**Calculated mean nearest-neighbour distance, density and formation energy of crystals of space group C2/m**

This brief covers 10 crystals of space group C2/m. Their mean nearest-neighbour distance, density and formation energy, as listed in the table, were calculated with PBE+D3(BJ) in VASP 6.6.1. The values of mean atomic mass derive from the composition, not from the calculations.

| crystal | mean atomic mass (u) | mean nearest-neighbour distance (Å) | density (g/cm³) | formation energy (eV/atom) |
|---|---|---|---|---|
| NbCl4 | 46.9 | 2.376 | 3.20 | -1.39 |
| Nb2PdS6 | 53.8 | 2.398 | 4.85 | -0.93 |
| Mg2ZnCl6 | 36.3 | 2.480 | 2.77 | -1.72 |
| ZrPtSe2S2 | 84.7 | 2.493 | 6.71 | -0.88 |
| TiSn2S6 | 53.1 | 2.501 | 4.13 | -0.76 |
| Ti2Sn3Se10 | 82.8 | 2.617 | 5.81 | -0.61 |
| Zr2TiTaSe8 | 86.9 | 2.626 | 6.42 | -1.13 |
| IrTe2 | 149.1 | 2.631 | 10.48 | -0.30 |
| MgZnBr4 | 68.2 | 2.639 | 4.39 | -1.37 |
| PtSnTe4 | 137.4 | 2.772 | 8.38 | -0.25 |

In general, the density is higher where the mean atomic mass is higher, although the trend is not strict. The tendency does not hold for Zr2TiTaSe8 and ZrPtSe2S2. Although Zr2TiTaSe8 has a higher mean atomic mass (86.9 u, against 84.7 u for ZrPtSe2S2), its density of 6.42 g/cm³ is lower than the 6.71 g/cm³ of ZrPtSe2S2.

Although the atoms of Zr2TiTaSe8 are heavier, it is the less dense of the two. This follows entirely from the volume per atom, which is 22.47 Å³ for Zr2TiTaSe8 against 20.98 Å³ for ZrPtSe2S2. The density ranges from 2.77 g/cm³ for Mg2ZnCl6 to 10.48 g/cm³ for IrTe2.